For 10 crystals that contain germanium I calculated the effective electron mass and band gap with PBE+U, using SIESTA, and collected the results in the table below. Before these calculations, the structures had been relaxed with a different method, PBEsol. Only the mean atomic mass is not a result of the calculations, since it is just the formula weight divided by the number of atoms.

```json
[
  {"crystal": "ZrGeO4", "structure": "Pc", "electron mass (mₑ)": 0.94, "mean atomic mass (u)": 38.0, "band gap (eV)": 3.5},
  {"crystal": "Mg2GeO4", "structure": "P-3m1", "electron mass (mₑ)": 0.37, "mean atomic mass (u)": 26.5, "band gap (eV)": 3.5},
  {"crystal": "GeC2O6", "structure": "C222", "electron mass (mₑ)": 0.88, "mean atomic mass (u)": 21.4, "band gap (eV)": 4.2},
  {"crystal": "HfGeO4", "structure": "P-42_1m", "electron mass (mₑ)": 0.43, "mean atomic mass (u)": 52.5, "band gap (eV)": 2.4},
  {"crystal": "HfSi2GeO8", "structure": "Pm", "electron mass (mₑ)": 0.67, "mean atomic mass (u)": 36.3, "band gap (eV)": 3.6},
  {"crystal": "Ge2N2O", "structure": "Imm2", "electron mass (mₑ)": 0.41, "mean atomic mass (u)": 37.9, "band gap (eV)": 2.8},
  {"crystal": "Li2WGeO6", "structure": "P4/m", "electron mass (mₑ)": 0.36, "mean atomic mass (u)": 36.6, "band gap (eV)": 1.5},
  {"crystal": "Zr2GeO6", "structure": "C222", "electron mass (mₑ)": 0.69, "mean atomic mass (u)": 39.0, "band gap (eV)": 4.6},
  {"crystal": "Sr2TiGeO6", "structure": "Fm-3m", "electron mass (mₑ)": 0.49, "mean atomic mass (u)": 39.2, "band gap (eV)": 2.9},
  {"crystal": "HfGeSn2O8", "structure": "Pm", "electron mass (mₑ)": 0.32, "mean atomic mass (u)": 51.4, "band gap (eV)": 1.5}
]
```

As a rough rule, crystals with a larger effective electron mass here also tend to have a larger band gap, though not in every case. ZrGeO4 and Zr2GeO6 go against the trend. The effective electron mass is larger for ZrGeO4 (0.94 mₑ versus 0.69 mₑ), but the band gap of ZrGeO4 (3.5 eV) is smaller than that of Zr2GeO6 (4.6 eV). In this set, ZrGeO4 has the largest effective electron mass, 0.94 mₑ, and HfGeSn2O8 the smallest, 0.32 mₑ.